# Results for films with (010) faces: density of states near the Fermi level and work function

Below are the density of states near the Fermi level and work function of 8 films with (010) faces. All values were calculated with r2SCAN using the unnamed plane-wave code.

```
crystal        crystal structure                     film  DOS within 0.2 eV of the Fermi level (states/eV per atom)  work function (eV)
TiAl(010)                   C2/m                    4.4 Å                                                        0.8               3.591
ScNb2VB4(010)               Amm2                    5.0 Å                                                        0.7               3.839
TiNbO4(010)                 Cmmm                    3.4 Å                                                        0.4               5.276
Th2SiGe(010)                   –  12 Å, Th at the surface                                                        0.8               3.343
VSn2(010)                   Fddd                    4.7 Å                                                        0.9               4.127
Ti2SiC(010)               Pmc2_1                    9.4 Å                                                        0.6               4.306
TiTaSi4(010)                Amm2                    7.1 Å                                                        0.4               4.754
TiPtSi2(010)              Pmc2_1                    9.4 Å                                                        0.5               4.848
```

The 5 crystals that contain titanium have a mean density of states near the Fermi level of 0.5 states/eV per atom, the others one of 0.8 states/eV per atom. The table shows a tendency for a higher density of states near the Fermi level to go along with a smaller work function. VSn2(010) and TiAl(010) go against this tendency. The density of states near the Fermi level of VSn2(010) is higher (0.9 states/eV per atom against 0.8 states/eV per atom), but its work function is larger (4.127 eV against 3.591 eV).